The 18 crystals of space group P3m1 in the table are listed with their effective hole mass, volume per atom and effective electron mass. These were obtained from calculations with LDA in SIESTA 5.4.2.

| crystal | hole mass (mₑ) | volume per atom (Å³) | electron mass (mₑ) |
|---|---|---|---|
| W3MoTe2Se6 | 0.869 | 20.63 | 0.53 |
| SiSeS | 0.529 | 19.01 | 0.30 |
| Cd4Pb2SeS5 | 1.109 | 27.46 | 0.79 |
| Ga3InS4 | 0.321 | 21.72 | 0.55 |
| Mg5HgTe3S3 | 0.447 | 27.69 | 0.17 |
| Cu5AuCl6 | 1.170 | 18.67 | 0.26 |
| Zn4TeSe2S | 0.259 | 22.73 | 0.11 |
| BaGeCO | 1.902 | 17.20 | 0.16 |
| AlGa2Sb2As | 0.083 | 26.20 | 0.05 |
| Zn2Cd4SeS5 | 0.347 | 22.84 | 0.11 |
| CdZnS2 | 0.435 | 21.44 | 0.14 |
| SnSeS | 0.511 | 23.25 | 0.26 |
| MgCdS2 | 0.501 | 23.02 | 0.18 |
| ZnCdTe2 | 0.187 | 30.46 | 0.07 |
| Al2GaAs3 | 0.195 | 22.62 | 0.12 |
| AlGaSbAs | 0.128 | 25.36 | 0.12 |
| ScAl5N6 | 1.360 | 10.80 | 0.93 |
| Mg4SiSnO8 | 3.322 | 11.04 | 0.42 |

A larger effective hole mass generally goes with a larger effective electron mass. BaGeCO and Ga3InS4 run against this tendency. BaGeCO has the larger effective hole mass, 1.902 mₑ against 0.321 mₑ, but its effective electron mass, 0.16 mₑ, is smaller than the 0.55 mₑ of Ga3InS4.

Mean effective hole mass: 1.423 mₑ for the 3 crystals that contain magnesium, 0.627 mₑ for the rest. The effective hole mass ranges from 0.083 mₑ for AlGa2Sb2As to 3.322 mₑ for Mg4SiSnO8.